## Minimum direct gap, refractive index and effective electron mass of crystals that contain sodium

The table below lists the minimum direct gap, refractive index and effective electron mass of 16 crystals that contain sodium, calculated with r2SCAN in the unnamed plane-wave code.

```
crystal      structure  minimum direct gap (eV)  long-wavelength refractive index  electron mass (mₑ)
Na2SO4            Fddd                      6.0                              1.48               0.525
Na2H6SeSO10         P1                      4.8                              1.49               0.804
K2Na3Cl5        I4/mmm                      5.6                              1.53               0.431
K3NaSe2O8        P-3m1                      4.7                              1.56               0.559
Na5LiC6           Imm2                      3.8                              1.61               0.793
Na3NbO8          I-42m                      3.2                              1.66               2.469
Na2MoO4         spinel                      4.9                              1.68               4.835
BaNa2SiS4        I-42m                      3.3                              1.99               0.484
Na2AlGaS4          I-4                      3.8                              2.00               0.319
NaGaS2           I-42d                      3.3                              2.07               0.307
Na2BeSnS4          I-4                      2.9                              2.11               0.412
BaNa2SiSe4       I-42m                      2.7                              2.12               0.446
NaTaO3             R3c                      3.4                              2.15               0.580
NaCdAgSiS4         I-4                      2.3                              2.20               0.262
BaNa2SiTe4       I-42m                      1.4                              2.33               0.390
NaTi2BiO6           R3                      3.2                              2.43               1.521
```

- The highest refractive index in the table belongs to NaTi2BiO6 (2.43), whereas the lowest refractive index is found for Na2SO4 (1.48).
- The minimum direct gap and the refractive index show a broad tendency to run in opposite directions. Crystals with a larger minimum direct gap mostly have a lower refractive index.
- A counterexample is provided by NaTaO3 and Na3NbO8. The former has the larger minimum direct gap, 3.4 eV as opposed to 3.2 eV, but the higher refractive index, 2.15 as opposed to 1.66.
- The comparison between NaTi2BiO6 and BaNa2SiSe4 yields an additional exception, since NaTi2BiO6 combines the larger minimum direct gap (3.2 eV versus 2.7 eV) with a refractive index that is higher than that of BaNa2SiSe4 (2.43 versus 2.12).
- Along the series BaNa2SiS4 1.99, BaNa2SiSe4 2.12, BaNa2SiTe4 2.33, in which a single element is replaced by the next one down its group, the refractive index rises at each step.
- Separating out the 4 crystals that contain silicon gives a mean refractive index of 2.16 for this subset and 1.81 for the others.